Here we have calculated the surface energy and work function for 11 films that contain bismuth, using PBEsol as the method and GPAW as the program, and collected the results in a table.

| crystal | crystal structure | film | surface energy (J/m²) | work function (eV) |
|---|---|---|---|---|
| PbBi(001) | rock salt | 12.8 Å | 0.27 | 3.920 |
| BiSbTe4(010) | C2/m | 6.9 Å | 0.35 | 4.688 |
| Bi2TeSe(11-20) | R-3m | 7.0 Å | 0.38 | 4.433 |
| CuBi2(101) | I4/mcm | 4.4 Å | 0.43 | 3.835 |
| RhPbBi(010) | Ima2 | 13.4 Å | 0.56 | 3.964 |
| CaBi2(001) | Cmcm | 9.1 Å | 0.59 | 3.601 |
| InAu2Bi(11-20) | P-6m2 | 4.4 Å | 0.67 | 4.193 |
| MnBi(10-10) | NiAs type | 14.6 Å | 0.85 | 4.372 |
| Ni2AuBi(110) | Heusler | 6.7 Å | 0.91 | 4.626 |
| YNiBi(110) | half-Heusler | 13.5 Å | 1.29 | 3.582 |
| ZrCoBi(110) | half-Heusler | 6.5 Å | 1.72 | 4.043 |

It is worth checking whether the surface energy and the work function are related, but in this table there is no clear connection between them. Of all the crystals listed, BiSbTe4(010) has the largest work function (4.688 eV) and YNiBi(110) the smallest (3.582 eV).